### Results for density of states near the Fermi level and work function of films with (110) faces

The density of states near the Fermi level and work function of 11 films with (110) faces were calculated with PBE by means of GPAW with local orbitals. The values are reported in the table below. All calculations were performed on structures that had been relaxed with PBEsol beforehand.

```
crystal        crystal structure                     film  DOS within 0.2 eV of the Fermi level (states/eV per atom)  work function (eV)
MnCo(110)              CsCl type                    6.0 Å                                                      1.140                4.68
Co(110)                      fcc                    8.6 Å                                                      1.104                3.53
FePt(110)                      –   8 Å, Fe at the surface                                                      1.095                4.96
TiCo(110)                      –  12 Å, Ti at the surface                                                      0.971                4.13
AlCoCuIr(110)                  –   8 Å, Co at the surface                                                      0.965                4.84
TiAlCuIr(110)                  –   8 Å, Ti at the surface                                                      0.645                4.20
AlCuPtIr(110)                  –   8 Å, Pt at the surface                                                      0.617                5.15
ScInCu2(110)             Heusler                   11.2 Å                                                      0.534                4.02
Al2CuIr(110)                   –   8 Å, Al at the surface                                                      0.412                4.76
AlCu(110)                 P4/mmm                    7.9 Å                                                      0.344                4.43
Si2C(110)                   Imma                   11.3 Å                                                      0.222                4.56
```

- No clear relation between the density of states near the Fermi level and the work function can be discerned in this table.
- The values of the density of states near the Fermi level extend from 0.222 states/eV per atom, obtained for Si2C(110), up to 1.140 states/eV per atom, obtained for MnCo(110).
- For Co(110) and FePt(110) the density of states near the Fermi level is practically the same, 1.104 states/eV per atom against 1.095 states/eV per atom. The work function, however, is 3.53 eV in the one case and 4.96 eV in the other.